The band gap and mean nearest-neighbour distance of 9 crystals that contain tantalum were calculated with PBEsol. The program was VASP. The results are in the table. Unlike the other values, the mean atomic mass follows directly from the formula.

| crystal | structure | mean atomic mass (u) | band gap (eV) | mean nearest-neighbour distance (Å) |
|---|---|---|---|---|
| K3Ta3B2O12 | P-62m | 43.69 | 2.68 | 1.843 |
| ZrTi6TaSi8 | Pmm2 | 49.00 | 0.00 | 2.614 |
| Ba3Ta2PbO9 | P-3m1 | 75.01 | 2.46 | 2.178 |
| Ta2NbCo12W | I4/mmm | 84.12 | 0.00 | 2.511 |
| Mg4Ta2O9 | P3c1 | 40.21 | 4.19 | 1.979 |
| KTaO3 | Cmmm | 53.61 | 2.13 | 2.132 |
| TaAlO4 | Cmmm | 45.32 | 1.81 | 1.942 |
| TiTaSi2 | Pmc2_1 | 71.25 | 0.00 | 2.476 |
| Ti2TaNbCu2Ru2 | Pmmm | 87.35 | 0.00 | 2.656 |

There is a trend. A larger band gap tends to go with a smaller mean nearest-neighbour distance. Ba3Ta2PbO9 has a larger band gap than TaAlO4 (2.46 eV against 1.81 eV). Yet its mean nearest-neighbour distance is larger: 2.178 Å against 1.942 Å. Now group the crystals. Those that contain oxygen number 5. Their band gap averages 2.65 eV, against 0.00 eV for the others. Measured band gaps are usually larger than those calculated with PBEsol.